We calculated formation energy, density and volume per atom for 14 crystals that contain potassium with LAK, running VASP. The values follow. The mean atomic mass is not a calculated result but follows from the formula.

\begin{tabular}{lrrrrr}
\hline
crystal & structure & formation energy (eV/atom) & density (g/cm³) & volume per atom (Å³) & mean atomic mass (u) \\
\hline
K2IBr & P4/mmm & -1.95 & 2.961 & 39.955 & 71.25 \\
KPbCl3 & cubic perovskite & -1.73 & 3.170 & 36.947 & 70.53 \\
KLaTeS & R3m & -1.95 & 4.053 & 34.583 & 84.42 \\
K5PS4Cl2 & Amm2 & -1.54 & 1.953 & 30.160 & 35.47 \\
KHBr2 & I4/mcm & -1.27 & 3.082 & 26.924 & 49.98 \\
KTeCN & Pbcm & -0.33 & 3.073 & 26.033 & 48.18 \\
KHCl2 & I4/mcm & -1.49 & 2.042 & 22.569 & 27.75 \\
K2CaH4 & I4/mmm & -0.45 & 1.488 & 19.493 & 17.47 \\
KSn4P3O12 & R3c & -2.20 & 3.834 & 17.299 & 39.94 \\
K3NaTe2O8 & P-3m1 & -1.62 & 3.642 & 17.049 & 37.39 \\
RbKCrF6 & F-43m & -3.04 & 3.469 & 15.454 & 32.28 \\
K2MgH4 & I4/mmm & -0.38 & 1.643 & 15.382 & 15.22 \\
K2TaNbO6 & Amm2 & -2.97 & 5.644 & 13.182 & 44.80 \\
K2TaNbO6 & P4/mmm & -2.96 & 5.739 & 12.964 & 44.80 \\
\hline
\end{tabular}

Crystals with a higher density mostly have a lower formation energy. KLaTeS and RbKCrF6 go against this tendency. The density of KLaTeS is 4.053 g/cm³ and that of RbKCrF6 is 3.469 g/cm³, but the formation energy of KLaTeS, -1.95 eV/atom, is higher than that of RbKCrF6, -3.04 eV/atom. Formation energy ranges from -3.04 eV/atom for RbKCrF6 to -0.33 eV/atom for KTeCN.

Some of these crystals exist only on paper, and calculations like these do not tell whether all of them can be made.